Results: effective hole mass, effective electron mass and minimum direct gap for sheets that contain selenium

For 7 sheets that contain selenium I calculated the effective hole mass, effective electron mass and minimum direct gap with LDA, using GPAW. The results are in the table. Before these calculations I had relaxed all crystal structures with rev-vdW-DF2.

```
crystal,form,hole mass (mₑ),electron mass (mₑ),minimum direct gap (eV)
MoTeSe,3 layers,0.798,0.597,1.219
Mo2SeS3,single layer,0.615,0.527,1.647
GeSnSeS,3 layers,0.546,0.472,1.023
Ge4TeSeS2,2 layers,0.521,0.188,0.879
WTeSe,single layer,0.452,0.358,1.371
Sn4Te2SeS,single layer,0.338,0.179,0.725
ScGe2SbSe5,single layer,0.261,0.938,0.737
```

I get the largest effective hole mass for MoTeSe, at 0.798 mₑ, and the smallest effective hole mass for ScGe2SbSe5, at 0.261 mₑ. Sorting by minimum direct gap roughly sorts by effective hole mass too, since larger minimum direct gaps tend to come with larger effective hole masses. One pair that does not fit is WTeSe (minimum direct gap 1.371 eV, effective hole mass 0.452 mₑ) and GeSnSeS (minimum direct gap 1.023 eV, effective hole mass 0.546 mₑ). The minimum direct gap of WTeSe is larger, and still its effective hole mass is smaller.